Using PBE in Quantum ESPRESSO 7.5, the minimum direct gap, lattice parameter c, mean nearest-neighbour distance and lattice parameter b were calculated for 6 crystals of space group P2_12_12_1, and these values make up the table below.

```json
[
  {"crystal": "PdPBr", "minimum direct gap (eV)": 0.321, "c (Å)": 6.75, "mean nearest-neighbour distance (Å)": 2.33, "b (Å)": 6.7279},
  {"crystal": "TeO2", "minimum direct gap (eV)": 3.100, "c (Å)": 8.82, "mean nearest-neighbour distance (Å)": 1.91, "b (Å)": 5.1287},
  {"crystal": "AlH3Se3", "minimum direct gap (eV)": 1.694, "c (Å)": 9.96, "mean nearest-neighbour distance (Å)": 1.66, "b (Å)": 6.9819},
  {"crystal": "SiO2", "minimum direct gap (eV)": 5.531, "c (Å)": 7.19, "mean nearest-neighbour distance (Å)": 1.63, "b (Å)": 7.1884},
  {"crystal": "AlH3S3", "minimum direct gap (eV)": 2.728, "c (Å)": 9.38, "mean nearest-neighbour distance (Å)": 1.53, "b (Å)": 6.5816},
  {"crystal": "AlH3O3", "minimum direct gap (eV)": 5.708, "c (Å)": 7.31, "mean nearest-neighbour distance (Å)": 1.13, "b (Å)": 5.1653}
]
```

At 2.33 Å, the mean nearest-neighbour distance of PdPBr is the largest in the table, whereas AlH3O3 has the smallest mean nearest-neighbour distance, with 1.13 Å. The minimum direct gap and the mean nearest-neighbour distance appear to be inversely linked, since a larger minimum direct gap generally comes with a smaller mean nearest-neighbour distance in this set. One exception can be seen when comparing TeO2 with AlH3Se3. Although TeO2 has the larger minimum direct gap (3.100 eV against 1.694 eV), its mean nearest-neighbour distance of 1.91 Å is larger than that of AlH3Se3, which is 1.66 Å.